## Computed values for films that contain nickel: surface energy and maximum atomic spin moment

Calculated surface energy and maximum atomic spin moment are given for 8 films that contain nickel. The calculations were done with PBE in GPAW 26.7.0.

| crystal | crystal structure | film | surface energy (J/m²) | max. spin moment of an atom (μB) |
|---|---|---|---|---|
| Co3NiB2(110) | Fmm2 | 7.2 Å | 2.432 | 1.594 |
| CoNiRu(11-20) | P3m1 | 5.2 Å | 2.399 | 1.814 |
| FeNi3B2(110) | Fmm2 | 7.3 Å | 2.299 | 2.602 |
| FeNi(11-20) | R-3m | 7.6 Å | 2.220 | 2.905 |
| Fe2NiCu(110) | P4/mmm | 3.6 Å | 2.013 | 2.826 |
| Co2NiIr(110) | Pmmm | 6.3 Å | 2.008 | 1.849 |
| Fe2NiPt(110) | Pmmm | 6.4 Å | 1.864 | 2.896 |
| MnNi2Sn(110) | Heusler | 4.3 Å | 1.240 | 3.678 |

When the crystals are compared, a larger maximum atomic spin moment is usually matched by a lower surface energy. FeNi(11-20) is an exception. Its maximum atomic spin moment is larger than that of Co2NiIr(110) (2.905 μB against 1.849 μB). Yet its surface energy, 2.220 J/m², is higher than that of Co2NiIr(110), 2.008 J/m². Of all entries, the surface energy of Co3NiB2(110) is highest (2.432 J/m²). That of MnNi2Sn(110) is lowest (1.240 J/m²). The crystals that contain cobalt number 3. A mean surface energy of 2.280 J/m² is found for them, against 1.927 J/m² for the rest.